Calculated values of the basal-plane Drude plasma energy and product of resistivity and mean free path are given below for 13 crystals that contain lithium. They were obtained with PBEsol, using VASP 6.6.1.

| crystal | structure | basal-plane Drude plasma energy (eV) | resistivity × mean free path (×10⁻¹⁶ Ω m²) |
|---|---|---|---|
| LiAlSi | P4/nmm | 2.7 | 44.1 |
| LiAu | NiAs type | 3.7 | 15.4 |
| LiHf2 | I4/mmm | 3.9 | 16.2 |
| Li2Pd | P6/mmm | 4.5 | 12.6 |
| Li2YB2C | I4/mmm | 4.5 | 16.3 |
| LiTiS2 | P-3m1 | 4.6 | 14.2 |
| Na2Li | I4/mcm | 5.4 | 14.2 |
| LiHg2 | P6/mmm | 6.7 | 11.6 |
| Li3Zn2 | R-3m | 7.2 | 10.2 |
| LiPd | WC type | 7.4 | 10.2 |
| LiPt | WC type | 8.1 | 9.7 |
| LiCu | P4/mmm | 8.1 | 8.1 |
| LiIr | WC type | 8.7 | 7.9 |

The largest product of resistivity and mean free path in the table is found for LiAlSi (44.1 ×10⁻¹⁶ Ω m²), and the smallest product of resistivity and mean free path for LiIr (7.9 ×10⁻¹⁶ Ω m²). Crystals with a larger product of resistivity and mean free path tend to have a lower basal-plane Drude plasma energy. An exception is provided by Li2YB2C and LiAu. The product of resistivity and mean free path is larger for Li2YB2C, at 16.3 ×10⁻¹⁶ Ω m² compared with 15.4 ×10⁻¹⁶ Ω m², yet the basal-plane Drude plasma energy of Li2YB2C is higher, at 4.5 eV compared with 3.7 eV.